### Point defects in crystals that contain selenium: defect formation energy and gap between filled and empty levels

The table below gives the calculated defect formation energy and gap between filled and empty levels of 9 point defects in crystals that contain selenium, obtained with PBE in Quantum ESPRESSO.

<table>
<tr><th>crystal</th><th>crystal structure</th><th>defect</th><th>defect formation energy (eV)</th><th>gap between filled and empty levels (eV)</th></tr>
<tr><td>SnSe2</td><td>–</td><td>Se vacancy, sheet, cell of 35 atoms</td><td>0.59</td><td>0.000</td></tr>
<tr><td>Pd2TeSe3</td><td>P2_1</td><td>Pd-on-Te antisite, cell of 24 atoms</td><td>1.50</td><td>0.226</td></tr>
<tr><td>Sn2SeS3</td><td>Ima2</td><td>S-on-Se antisite, cell of 24 atoms</td><td>-0.10</td><td>0.871</td></tr>
<tr><td>Zn6Te2Se3S</td><td>P3m1</td><td>Te vacancy (site 1 of 2), cell of 35 atoms</td><td>2.41</td><td>0.278</td></tr>
<tr><td>Zn3Cd3TeSe3S2</td><td>P31m</td><td>Te-on-Se antisite, cell of 36 atoms</td><td>0.43</td><td>0.889</td></tr>
<tr><td>CsPt2Se3</td><td>R-3m</td><td>Pt vacancy (6-fold site), cell of 23 atoms</td><td>2.31</td><td>0.814</td></tr>
<tr><td>CdHgSeS</td><td>P3m1</td><td>Li interstitial, cell of 37 atoms</td><td>-0.97</td><td>0.000</td></tr>
<tr><td>Zn2SeS</td><td>P3m1</td><td>Se vacancy, −3% biaxial strain in the (0001) plane, cell of 35 atoms</td><td>2.43</td><td>1.737</td></tr>
<tr><td>Cd8TeSe7</td><td>Cm</td><td>Cd vacancy (site 7 of 8), cell of 31 atoms</td><td>3.22</td><td>0.000</td></tr>
</table>

The gap between filled and empty levels and the defect formation energy do not appear to be related here in any clear way. Splitting the table, the 3 crystals that contain zinc give a mean gap between filled and empty levels of 0.968 eV, the remainder 0.319 eV.

All defects are neutral, with energies given for atoms exchanged with the pure elements.